This table gathers density and mean nearest-neighbour distance for 12 elemental crystals. All of them came from r2SCAN-L calculations run in VASP.

```
crystal       density (g/cm³)  mean nearest-neighbour distance (Å)
Mo (bcc)               10.084                               2.7380
Sn (diamond)            5.535                               2.8492
Ru (hcp)               12.191                               2.6611
Ta (Pm-3n)             16.125                               2.7294
Ir (fcc)               21.952                               2.7396
Ir (hcp)               21.846                               2.7370
Rh (R-3m)              12.143                               2.7002
Pd (bcc)               11.482                               2.7141
Ge (diamond)            5.172                               2.4743
Ru (bcc)               11.802                               2.6435
In (I4/mmm)             7.090                               3.2393
C (P6_3/mmc)            3.498                               1.5413
```

Across these crystals, the mean nearest-neighbour distance and the density appeared to vary independently. The density ranged from 3.498 g/cm³ for C to 21.952 g/cm³ for Ir (fcc). Although the mean nearest-neighbour distance of Mo (2.7380 Å) was close to that of Ir (hcp) (2.7370 Å), their densities differed markedly, at 10.084 g/cm³ and 21.846 g/cm³.